### The mean nearest-neighbour distance and elastic constant C12 of crystals of four elements

This table gives calculated values of the mean nearest-neighbour distance and elastic constant C12 for 8 crystals of four elements, with every calculation done in MACE at the MACE-MPA-0 level.

| crystal | structure | mean nearest-neighbour distance (Å) | C12 (GPa) |
|---|---|---|---|
| TiAl2BiO6 | R3 | 1.964 | 140.88 |
| Sc3Zn2InO8 | R-3m | 2.076 | 109.52 |
| MgSc4CdO8 | F-43m | 2.102 | 107.71 |
| InAg5SbO6 | P312 | 2.154 | 82.97 |
| Ta2NbSiC2 | I4mm | 2.257 | 187.75 |
| NaLiMn4S8 | F-43m | 2.382 | 49.31 |
| Zr4Al2CO | P-3m1 | 2.453 | 87.55 |
| MgZnSn2Sb4 | I-4 | 2.737 | 36.14 |

The elastic constant C12 and the mean nearest-neighbour distance appear to be inversely linked, since a higher elastic constant C12 generally comes with a smaller mean nearest-neighbour distance in this set. Ta2NbSiC2 does not follow this trend, however: its elastic constant C12 is higher than that of Sc3Zn2InO8 (187.75 GPa against 109.52 GPa), yet its mean nearest-neighbour distance, 2.257 Å, is larger than the 2.076 Å of Sc3Zn2InO8.